The following table gives the net spin moment per atom, mean nearest-neighbour distance and formation energy for 9 crystals of three elements. The values are results of mBEEF calculations run in VASP.

| crystal | structure | net moment per atom (μB) | mean nearest-neighbour distance (Å) | formation energy (eV/atom) |
|---|---|---|---|---|
| Cr2Pd3Pt5 | Pm | 0.62 | 2.7063 | -0.200 |
| MnNi4Ge3 | Im-3m | 0.56 | 2.5025 | -0.246 |
| MgFe3O4 | Pm-3m | 1.50 | 2.1347 | -1.614 |
| VIrO4 | Cmmm | 0.14 | 1.9432 | -1.700 |
| CuSiO3 | R3c | 0.20 | 1.8072 | -1.774 |
| SrRuO3 | I4/mcm | 0.40 | 2.1046 | -2.042 |
| Mg3FeO4 | Pm-3m | 0.50 | 2.1131 | -2.505 |
| GdGaO3 | cubic perovskite | 1.40 | 2.0677 | -2.695 |
| HfVO4 | P-42_1m | 0.17 | 1.9422 | -3.171 |

The net spin moment per atom and the mean nearest-neighbour distance show a broad tendency to go together. Crystals with a larger net spin moment per atom mostly also have a larger mean nearest-neighbour distance. Against this tendency, MgFe3O4 has a larger net spin moment per atom than Cr2Pd3Pt5 (1.50 μB and 0.62 μB) but a smaller mean nearest-neighbour distance (2.1347 Å and 2.7063 Å).